## Computed work function and density of states near the Fermi level of films that contain aluminium

The table lists the work function and density of states near the Fermi level of 20 films that contain aluminium, all calculated with r2SCAN in VASP. Structural relaxation preceded these calculations and was done with PBE.

```
crystal           crystal structure    film  work function (eV)  DOS within 0.2 eV of the Fermi level (states/eV per atom)
AlCoCu(100)                    I4mm   4.3 Å                4.13                                                        1.1
ZrAl3(100)                   I4/mmm   5.9 Å                4.19                                                        0.6
AlCu(001)                      Pmmn  20.7 Å                4.19                                                        0.3
AlSb(100)                     I-4m2  13.7 Å                4.19                                                        0.4
TaAl12(001)                    Im-3   7.7 Å                4.24                                                        0.4
Al2Mo(010)                     Cmmm   6.1 Å                4.28                                                        0.7
Al2Cu(100)                     C2/m  13.4 Å                4.30                                                        0.3
TiTaAl4(010)                   Amm2   5.9 Å                4.33                                                        0.6
Al3Ni2(0001)                  P-3m1  19.6 Å                4.33                                                        0.2
Al3Ag2(001)                    C2/m   5.0 Å                4.37                                                        0.4
Al3In(100)                   I4/mmm  10.5 Å                4.38                                                        0.4
TaNbAl6(010)                   C2/m   7.7 Å                4.39                                                        0.5
Al4CuRu(11-20)                 R-3m   6.2 Å                4.39                                                        0.6
AlNiAg(110)                    I4mm   6.4 Å                4.61                                                        0.4
AlRu(110)                 CsCl type   8.5 Å                4.73                                                        0.8
AlAgRhRu(110)                 F-43m   6.6 Å                4.77                                                        1.1
Al2NiCu(110)                 P4/mmm   4.1 Å                4.77                                                        0.4
Al3CoNiAg(11-20)               P3m1   6.3 Å                4.78                                                        0.6
Al3NiCuIr(110)                 P4mm   6.3 Å                4.86                                                        0.5
Al2PtRh(110)                 P4/mmm  11.0 Å                4.88                                                        0.3
```

The work function and the density of states near the Fermi level show no evident connection here. Dividing the table by whether the crystals contain nickel gives a mean work function of 4.67 eV for the 5 that do and 4.38 eV for those that do not. No crystal in the table exceeds Al2PtRh(110) in work function (4.88 eV), and none falls below AlCoCu(100) (4.13 eV). AlAgRhRu(110) and Al3CoNiAg(11-20) are close in work function, at 4.77 eV and 4.78 eV, yet distinctly apart in density of states near the Fermi level, at 1.1 states/eV per atom and 0.6 states/eV per atom.